### Computed values of mean nearest-neighbour distance, density of states near the Fermi level and formation energy for crystals of space group P3m1

Below are 8 crystals of space group P3m1 with their mean nearest-neighbour distance, density of states near the Fermi level and formation energy. All values are calculated, with PBEsol in VASP 6.6.1.

| crystal | mean nearest-neighbour distance (Å) | DOS within 0.2 eV of the Fermi level (states/eV per atom) | formation energy (eV/atom) |
|---|---|---|---|
| NbW | 2.7166 | 0.83 | 0.3615 |
| In3Sb2N | 2.4952 | 0.28 | 0.2563 |
| Co2Ni2GePb | 2.3801 | 0.93 | 0.0826 |
| Ta2CoCuSn2 | 2.6147 | 0.74 | -0.0071 |
| NbRuCN | 2.0780 | 0.61 | -0.2115 |
| Ti3Al3C4 | 2.0528 | 0.52 | -0.2425 |
| TaNbMo2C2 | 2.1279 | 0.36 | -0.4068 |
| ZrTa2MoC2 | 2.1759 | 0.57 | -0.5113 |

The mean nearest-neighbour distance of NbW, 2.7166 Å, is the largest in the table, and that of Ti3Al3C4, 2.0528 Å, is the smallest. In most pairs of crystals, the one with the larger mean nearest-neighbour distance also has the higher formation energy. I note ZrTa2MoC2 and NbRuCN as one departure from the rule. The mean nearest-neighbour distance of ZrTa2MoC2 (2.1759 Å) is larger than that of NbRuCN (2.0780 Å), and still its formation energy, -0.5113 eV/atom, is lower than -0.2115 eV/atom.